Calculated band gap and mean nearest-neighbour distance of crystals of space group R-3m that contain aluminium

Below are the calculated band gap and mean nearest-neighbour distance of 9 crystals of space group R-3m that contain aluminium. All values come from PBE+D3 calculations in CP2K. With PBE+D3, calculated band gaps tend to fall below the measured values.

| crystal | band gap (eV) | mean nearest-neighbour distance (Å) |
|---|---|---|
| Al4C3 | 1.41 | 1.96 |
| Ba2Al2HgO6 | 1.02 | 1.96 |
| AlCd | 0.00 | 2.97 |
| AlAuCl4 | 0.00 | 2.59 |
| ZnAl | 0.00 | 2.74 |
| LiAlO2 | 6.49 | 1.96 |
| AlAgO2 | 1.43 | 1.97 |
| AlAuBr4 | 0.00 | 2.73 |
| MgAl2N2 | 0.64 | 2.01 |

A similar mean nearest-neighbour distance does not imply a similar band gap: LiAlO2 and AlAgO2 have 1.96 Å and 1.97 Å in the first, but 6.49 eV and 1.43 eV in the second. As a tendency, the band gap is smaller for the crystals with a larger mean nearest-neighbour distance. AlAgO2 and Ba2Al2HgO6 run against this tendency. The mean nearest-neighbour distance is 1.97 Å for AlAgO2 and 1.96 Å for Ba2Al2HgO6, but the band gap of AlAgO2, 1.43 eV, is larger than that of Ba2Al2HgO6, 1.02 eV.